## Density, Young's modulus and Debye temperature of crystals of three elements

The following table gives the density, Young's modulus and Debye temperature of 9 crystals of three elements. The values are results of EAM calculations carried out in LAMMPS 22 Jul 2025.

```
crystal           density (g/cm³)  Young's modulus (GPa)  elastic Debye temperature (K)
CoNiCu (C2)                 8.906                  186.4                            420
Ta2PtW (Ama2)              17.603                  206.7                            270
Fe6Co5Pt (Pmmm)             9.999                  197.6                            403
Co2NiCu (Imm2)              8.847                  177.7                            410
CuPt2W (P4/mmm)            17.972                  132.4                            224
Co6NiPd (Pmm2)              9.239                  162.1                            376
Co3Ni2Cu3 (P2/m)            8.899                  180.8                            413
FeCo3Pt4 (P-4m2)           16.341                  174.5                            283
CoNiPd2 (P-6m2)            10.370                  136.0                            311
```

No crystal in the table exceeds CuPt2W in density (17.972 g/cm³), and none falls below Co2NiCu (8.847 g/cm³). Sorting the table by Debye temperature shows the density decreasing for the most part. An exception is CoNiCu: its Debye temperature is higher than that of Co2NiCu (420 K against 410 K), yet its density is higher (8.906 g/cm³ against 8.847 g/cm³). Averaged over the 5 crystals that contain nickel, the density is 9.252 g/cm³, against 15.479 g/cm³ for the others.